We calculate the Debye temperature, longitudinal speed of sound and volume per atom of 15 crystals that contain cobalt with EAM, using LAMMPS 22 Jul 2025, and collect the values in the table below.

| crystal | structure | elastic Debye temperature (K) | longitudinal speed of sound (km/s) | volume per atom (Å³) |
|---|---|---|---|---|
| CoNi2 | CdI2 type | 444 | 5.6 | 11.092 |
| FeCoNi2 | P-3m1 | 406 | 5.3 | 11.103 |
| FeCoNi | Imm2 | 375 | 5.1 | 11.199 |
| Co2Ni5Pt | I4/mmm | 383 | 5.1 | 11.194 |
| Fe3Co2Pd5 | C2/m | 337 | 5.1 | 13.265 |
| Co2NiPd | R-3m | 354 | 5.0 | 12.216 |
| Fe2Co2Ni | Imm2 | 349 | 5.0 | 11.279 |
| Fe2CoNi | P4mm | 349 | 4.9 | 11.367 |
| CoNi2Pd | P-6m2 | 343 | 4.8 | 12.149 |
| CoCu5 | P-3m1 | 355 | 4.8 | 11.706 |
| Fe2CoCu | P2/m | 317 | 4.8 | 11.582 |
| Co2Ni2Pd3Pt | Amm2 | 316 | 4.7 | 12.994 |
| Co2NiPt | P4/mmm | 310 | 4.6 | 11.718 |
| FeCo5Pt6 | Cmmm | 285 | 4.4 | 12.864 |
| CoNiPt2 | Cmmm | 276 | 4.3 | 12.751 |

On the whole, the Debye temperature falls as the volume per atom rises, with some exceptions. An exception is Co2NiPd: its volume per atom of 12.216 Å³ is larger than that of Fe2CoCu (11.582 Å³), while its Debye temperature of 354 K is higher than that of Fe2CoCu (317 K). The volume per atom ranges from 11.092 Å³ for CoNi2 to 13.265 Å³ for Fe3Co2Pd5. The mean volume per atom is 12.656 Å³ among the 4 crystals that contain palladium and 11.623 Å³ among the others.